The table below lists the surface energy and mean nearest-neighbour distance of 11 films that contain nitrogen, all calculated with PET-MAD-S 1.6 in UPET.

| crystal | crystal structure | film | surface energy (J/m²) | mean nearest-neighbour distance (Å) |
|---|---|---|---|---|
| CaGaN(100) | P4/nmm | 3.5 Å | 0.99 | 1.958 |
| YScN2(110) | P4/mmm | 11.8 Å | 1.10 | 2.273 |
| GaAlN2(110) | P4/mmm | 8.3 Å | 1.27 | 2.034 |
| ZrTiN2(110) | P4/mmm | 8.9 Å | 1.32 | 2.136 |
| Sc4AlN5(110) | I4/mmm | 6.7 Å | 1.33 | 2.108 |
| ZnSiN2(11-20) | R3m | 4.6 Å | 1.52 | 1.736 |
| CuSi2N3(110) | Cmc2_1 | 9.5 Å | 1.68 | 1.730 |
| Zr2CN(110) | P4/mmm | 4.6 Å | 1.82 | 2.244 |
| ScAlInN3(11-20) | P3m1 | 4.7 Å | 2.62 | 2.082 |
| ScN(110) | rock salt | 14.2 Å | 3.05 | 2.163 |
| ZrTi3N4(11-20) | R-3m | 4.6 Å | 3.08 | 2.082 |

Among all entries, the highest surface energy is found for ZrTi3N4(11-20) and the lowest surface energy for CaGaN(100), with values of 3.08 J/m² and 0.99 J/m² respectively. The mean nearest-neighbour distance and the surface energy do not appear to be related in any consistent way for these crystals.